## Crystals that contain tungsten: density of states near the Fermi level and c-axis product of resistivity and mean free path

The table below lists the density of states near the Fermi level and c-axis product of resistivity and mean free path of 8 crystals that contain tungsten, calculated with PBE in VASP 6.6.1.

| crystal | structure | DOS within 0.2 eV of the Fermi level (states/eV per atom) | c-axis product of resistivity and mean free path (×10⁻¹⁶ Ω m²) |
|---|---|---|---|
| W2Mo | I4/mmm | 0.5 | 7.752 |
| TaWN | P3m1 | 0.6 | 5.624 |
| WGe | WC type | 0.3 | 14.635 |
| AgW4 | I4/mmm | 0.9 | 10.424 |
| NbW4 | I4/mmm | 0.4 | 13.856 |
| Re2W | I4/mmm | 0.9 | 5.353 |
| W4Mo | I4/mmm | 0.5 | 8.512 |
| HfTaWC3 | I4mm | 0.3 | 17.852 |

The c-axis product of resistivity and mean free path mostly falls as the density of states near the Fermi level rises. AgW4 and W2Mo go against this: AgW4 has a density of states near the Fermi level of 0.9 states/eV per atom and W2Mo one of 0.5 states/eV per atom, but the c-axis product of resistivity and mean free path is 10.424 ×10⁻¹⁶ Ω m² for AgW4 and 7.752 ×10⁻¹⁶ Ω m² for W2Mo, so that of AgW4 is larger.